Using PET-OMat-S in UPET, I worked out the density, volume per atom, minimum optical phonon frequency and maximum zone-centre phonon frequency without LO shift for 13 crystals of space group P-42_1m, and these calculated values make up the table below.

\begin{tabular}{lrrrr}
\hline
crystal & density (g/cm³) & volume per atom (Å³) & min. optical phonon at Γ (cm⁻¹) & max. phonon at Γ, no LO shift (cm⁻¹) \\
\hline
IrWO4 & 10.5 & 11.6 & -204.5 & 704.55 \\
NbAlO4 & 4.6 & 11.1 & -126.0 & 880.73 \\
AlAgTe2 & 6.2 & 26.2 & -109.9 & 279.40 \\
TiVO4 & 4.3 & 10.5 & -92.3 & 756.10 \\
NaPb5 & 8.4 & 34.7 & -37.8 & 157.71 \\
Au3Se2 & 10.7 & 23.3 & -30.7 & 168.46 \\
AlAsO4 & 4.9 & 9.4 & -26.0 & 769.47 \\
Ag3Se2 & 6.7 & 23.7 & 36.2 & 167.00 \\
NaSi5 & 2.5 & 18.3 & 75.4 & 506.07 \\
HfTaO4 & 9.5 & 12.4 & 87.8 & 637.31 \\
TaNbO4 & 7.7 & 12.1 & 107.9 & 724.73 \\
TiTaO4 & 7.1 & 11.5 & 111.7 & 727.28 \\
RuWO4 & 8.5 & 11.3 & 161.9 & 773.47 \\
\hline
\end{tabular}

There is a general tendency for the maximum zone-centre phonon frequency without LO shift to be lower where the volume per atom is larger. NbAlO4 and AlAsO4 are a case where the tendency fails, since NbAlO4 has the larger volume per atom (11.1 Å³ compared with 9.4 Å³) but a maximum zone-centre phonon frequency without LO shift that is higher (880.73 cm⁻¹ compared with 769.47 cm⁻¹). NaPb5 comes out with the largest volume per atom in the table, 34.7 Å³, whilst AlAsO4 has the smallest volume per atom, 9.4 Å³. Negative values in this table should be read as imaginary phonon frequencies. Where one appears, the structure is not stable in the form considered.